The following table holds densities of states near the Fermi level of 19 crystals that contain rhodium, as computed with PBEsol in FLEUR. The structures come from an earlier relaxation with r2SCAN, a different method from the one used here. Unlike the other columns, the mean atomic mass is read off the formula rather than computed. Some of these crystals exist only on paper, and calculations like these do not show which of them can be made.

```
crystal              DOS within 0.2 eV of the Fermi level (states/eV per atom)  mean atomic mass (u)
Al4CoPtRh2 (Cmmm)                                                        0.412                 70.97
Ta2Rh (I4/mcm)                                                           0.727                154.94
Al3NiCuRh (Amm2)                                                         0.334                 51.02
Pt3Rh (Cmmm)                                                             1.855                172.04
VRh3 (P6_3/mmc)                                                          0.613                 89.92
Rh2B (Pnnm)                                                              0.845                 72.21
CuRh (Cmmm)                                                              1.265                 83.23
AlRh7 (Fm-3m)                                                            0.979                 93.42
VRh2Sn (I4/mmm)                                                          0.908                 93.87
LiAl2Rh (Heusler)                                                        0.371                 40.95
Zr3Al3Cu2Rh (P-62m)                                                      0.812                 64.96
Al2NiRh (Heusler)                                                        0.600                 53.89
AlRh3 (P6_3/mmc)                                                         0.830                 83.93
CrRh3 (Cu3Au type)                                                       0.971                 90.18
NbCo2Rh (P4/mmm)                                                         0.876                 78.42
NbAlRhRu (P4mm)                                                          0.646                 80.97
RhIrW6 (Pm-3)                                                            1.021                174.77
Al3NiRh2 (P4/mmm)                                                        0.415                 57.58
Al2Rh (P4/mmm)                                                           0.415                 52.29
```

The density of states near the Fermi level is highest for Pt3Rh (1.855 states/eV per atom) and lowest for Al3NiCuRh (0.334 states/eV per atom). The table shows the density of states near the Fermi level mostly following the mean atomic mass: higher mean atomic mass, higher density of states near the Fermi level. Not every pair follows the pattern. For Ta2Rh and CuRh, the mean atomic masses are 154.94 u and 83.23 u, so Ta2Rh has the higher mean atomic mass, yet the densities of states near the Fermi level are 0.727 states/eV per atom and 1.265 states/eV per atom, and the density of states near the Fermi level of Ta2Rh is the lower one. Mean density of states near the Fermi level: 0.581 states/eV per atom for the 10 crystals that contain aluminium, 1.009 states/eV per atom for all others.